Calculated values of density and volume per atom for elemental crystals

For 15 elemental crystals I calculated the density and volume per atom with revPBE, running the calculations in GPAW 26.7.0. The results are in the table that follows.

```
crystal        density (g/cm³)  volume per atom (Å³)
Mg (hcp)                   1.7                 23.57
Ba (bcc)                   3.4                 67.77
Ge (P6_3/mmc)              4.9                 24.49
Sn (diamond)               5.2                 37.55
As (Pm-3m)                 6.1                 20.56
Ge (I4_1/amd)              6.2                 19.56
Zn (fcc)                   7.0                 15.54
Cd (bcc)                   7.7                 24.34
Pb (fcc)                  10.6                 32.56
Hf (Pm-3m)                11.6                 25.49
Ru (hcp)                  12.1                 13.87
W (bcc)                   18.7                 16.30
Pt (fcc)                  20.4                 15.85
Ir (fcc)                  21.9                 14.57
Os (hcp)                  22.1                 14.30
```

Crystals with a higher density mostly have a smaller volume per atom. Pb and Mg go against this: with 10.6 g/cm³ against 1.7 g/cm³, Pb has the higher density, while its volume per atom (32.56 Å³) is larger than that of Mg (23.57 Å³). Pb is the denser of the two although it has the larger volume per atom. The reason is that its atoms are heavier on average, 207.20 u against 24.30 u for Mg. The tendency is likewise broken by Hf and As: the density is higher for Hf (11.6 g/cm³) than for As (6.1 g/cm³), but the volume per atom is larger for Hf (25.49 Å³) than for As (20.56 Å³). The mean atomic mass explains why Hf is denser than As despite its larger volume per atom. It is 178.49 u for Hf but only 74.92 u for As. Of all the crystals here, Ba has the largest volume per atom (67.77 Å³), while Ru has the smallest (13.87 Å³).

Volumes calculated with revPBE are usually a little larger than measured ones, which makes the densities slightly too low.